### Minimum direct gap and surface energy of films with (11-20) faces

This table lists the minimum direct gap and surface energy of 10 films with (11-20) faces. The values were calculated with PBEsol in GPAW 26.7.0.

| crystal | crystal structure | film | minimum direct gap (eV) | surface energy (J/m²) |
|---|---|---|---|---|
| Mg2AsI(11-20) | P3m1 | 4.1 Å | 1.863 | 0.4 |
| ScAlN2(11-20) | P3m1 | 6.7 Å | 2.274 | 1.6 |
| LaLuO3(11-20) | P3m1 | 5.6 Å | 2.880 | 1.3 |
| Cd2TeSe(11-20) | R3m | 8.9 Å | 1.332 | 0.3 |
| LuF3(11-20) | P-3m1 | 3.9 Å | 6.551 | 0.2 |
| Ba2HF3(11-20) | R3m | 8.7 Å | 3.423 | 0.4 |
| Sr2PH(11-20) | P3m1 | 8.8 Å | 1.355 | 0.6 |
| Na2TaNbO6(11-20) | R-3 | 8.2 Å | 2.511 | 1.2 |
| MgSe(11-20) | wurtzite | 10.5 Å | 2.776 | 0.5 |
| Al2O3(11-20) | R-3c | 7.2 Å | 3.255 | 2.1 |

Among these crystals, the minimum direct gap is largest for LuF3(11-20), with 6.551 eV. It is smallest for Cd2TeSe(11-20), with 1.332 eV. I could not find a clear trend between the surface energy and the minimum direct gap in this table.